The table below lists the mean nearest-neighbour distance and band gap of 15 single layers that contain bromine, calculated with PBE in CP2K.

| crystal | mean nearest-neighbour distance (Å) | band gap (eV) |
|---|---|---|
| CdBr2 | 2.84 | 3.280 |
| Sr3CaCd4Br16 | 2.87 | 3.195 |
| Cd4I3Br3Cl2 | 2.82 | 2.670 |
| Zr4BrN4Cl3 | 2.33 | 1.866 |
| TaIBrO | 2.34 | 0.938 |
| Sn4BrN4Cl3 | 2.34 | 0.934 |
| NbIBrO | 2.29 | 0.893 |
| VIBrO | 2.16 | 0.610 |
| TaAsBr | 2.62 | 0.000 |
| TiMnBr2O2 | 2.19 | 0.000 |
| TaPBr | 2.55 | 0.000 |
| TaSbBr | 2.76 | 0.000 |
| LaZrBr2 | 2.95 | 0.000 |
| ZrPbPBr | 2.70 | 0.000 |
| La2CIBrN | 2.31 | 0.000 |

The 3 crystals that contain cadmium have a mean band gap of 3.048 eV. For the remaining crystals it is 0.437 eV. When band gap is compared with mean nearest-neighbour distance, no clear pattern is found for these crystals.